Comparing mean nearest-neighbour distance, transverse speed of sound, longitudinal speed of sound and elastic constant C12 among crystals that contain erbium

The following table gives calculated values for the mean nearest-neighbour distance, transverse speed of sound, longitudinal speed of sound and elastic constant C12 of 11 crystals that contain erbium. The calculations were carried out in MACE with MACE-MPA-0.

| crystal | structure | mean nearest-neighbour distance (Å) | transverse speed of sound (km/s) | longitudinal speed of sound (km/s) | C12 (GPa) |
|---|---|---|---|---|---|
| ErNbO2 | R-3m | 2.303 | 3.309 | 6.4 | 174.5 |
| ErCoAuB2 | I-4m2 | 2.195 | 2.564 | 4.8 | 134.5 |
| ErCo4Si | P-6m2 | 2.447 | 2.655 | 5.2 | 113.8 |
| ErCoCuB2 | I-4m2 | 2.168 | 3.095 | 5.4 | 112.1 |
| ErNi4Ag | F-43m | 2.592 | 2.531 | 4.8 | 109.2 |
| ErBi2ClO4 | P4/mmm | 2.410 | 1.924 | 3.6 | 86.2 |
| ErAlAu | half-Heusler | 2.852 | 1.451 | 3.2 | 55.1 |
| CsErS4 | P4/nbm | 2.492 | 2.101 | 3.9 | 45.0 |
| CsErSe4 | P4/nbm | 2.747 | 1.743 | 3.3 | 44.0 |
| ErAl2 | cubic Laves | 2.929 | 3.119 | 5.1 | 36.4 |
| ErLu | WC type | 3.429 | 1.650 | 3.0 | 34.4 |

Of the crystals in the table, ErLu has the largest mean nearest-neighbour distance, 3.429 Å, and ErCoCuB2 has the smallest, 2.168 Å. Broadly speaking, the elastic constant C12 decreases as the mean nearest-neighbour distance increases in this set, so that a larger mean nearest-neighbour distance generally means a lower elastic constant C12. The trend does not hold for ErNbO2 and ErCoCuB2. Although the mean nearest-neighbour distance of ErNbO2 is larger (2.303 Å compared with 2.168 Å), its elastic constant C12 of 174.5 GPa is higher than the 112.1 GPa of ErCoCuB2. Although ErCo4Si and CsErS4 have almost equal mean nearest-neighbour distance, 2.447 Å and 2.492 Å, their values of elastic constant C12 are clearly different, 113.8 GPa and 45.0 GPa.